Values of minimum direct gaps calculated for crystals of space group C2/c

Listed below are the minimum direct gaps of 14 crystals of space group C2/c, as calculated with SCAN using VASP 6.6.1. The crystal structures were relaxed beforehand with PBEsol. The mean atomic mass depends only on the chemical formula and is therefore not a result of the calculations.

| crystal | mean atomic mass (u) | minimum direct gap (eV) |
|---|---|---|
| SbSe2 | 93 | 0.4 |
| Cd2P3I | 74 | 1.9 |
| BiSbO4 | 66 | 3.2 |
| GaAuO3 | 63 | 2.1 |
| SbS2 | 62 | 0.7 |
| YTaO4 | 56 | 4.6 |
| Sr2ScBiO6 | 53 | 2.3 |
| SbO2 | 51 | 2.7 |
| Zn2Te3O8 | 49 | 3.6 |
| ScTaO4 | 48 | 4.3 |
| Y2ZrO5 | 44 | 5.0 |
| PdSeO4 | 42 | 1.9 |
| NaScSi2O6 | 22 | 5.9 |
| NaAlSi2O6 | 20 | 6.1 |

Where the minimum direct gap is larger, the mean atomic mass is mostly lower. One deviation from the trend is found when YTaO4 is compared with PdSeO4: with a larger minimum direct gap (4.6 eV against 1.9 eV), YTaO4 nevertheless has a mean atomic mass that is higher (56 u against 42 u).